The table below lists 8 films that contain indium together with their electron affinity, ionisation energy and band gap, all of which were calculated with HSE03 in VASP. The structures used here were not relaxed with the same method but had been relaxed beforehand with PBEsol.

```json
[
  {"crystal": "In3Sb2P(010)", "crystal structure": "Imm2", "film": "20.1 Å", "electron affinity (eV)": 4.07, "ionisation energy (eV)": 4.80, "band gap (eV)": 0.7},
  {"crystal": "In3SbAsP(010)", "crystal structure": "Imm2", "film": "8.7 Å", "electron affinity (eV)": 3.79, "ionisation energy (eV)": 4.96, "band gap (eV)": 1.2},
  {"crystal": "GaInSb2(11-20)", "crystal structure": "P3m1", "film": "8.9 Å", "electron affinity (eV)": 3.70, "ionisation energy (eV)": 5.02, "band gap (eV)": 1.3},
  {"crystal": "InAs(110)", "crystal structure": "zinc blende", "film": "12.9 Å", "electron affinity (eV)": 4.09, "ionisation energy (eV)": 5.15, "band gap (eV)": 1.1},
  {"crystal": "AlIn2Sb2As(11-20)", "crystal structure": "P3m1", "film": "4.4 Å", "electron affinity (eV)": 3.50, "ionisation energy (eV)": 5.32, "band gap (eV)": 1.8},
  {"crystal": "GaIn2As3(100)", "crystal structure": "I-4m2", "film": "4.2 Å", "electron affinity (eV)": 3.66, "ionisation energy (eV)": 5.34, "band gap (eV)": 1.7},
  {"crystal": "In2AsP(110)", "crystal structure": "–", "film": "9 Å, P at the surface", "electron affinity (eV)": 3.95, "ionisation energy (eV)": 5.38, "band gap (eV)": 1.4},
  {"crystal": "InP(110)", "crystal structure": "–", "film": "8 Å, P at the surface", "electron affinity (eV)": 3.74, "ionisation energy (eV)": 5.54, "band gap (eV)": 1.8}
]
```

A general trend links the two properties, in that a larger band gap usually comes with a smaller electron affinity. A counterexample is provided by InP(110), whose band gap of 1.8 eV is larger than the 1.7 eV of GaIn2As3(100), while its electron affinity (3.74 eV) is nevertheless larger than the 3.66 eV of GaIn2As3(100).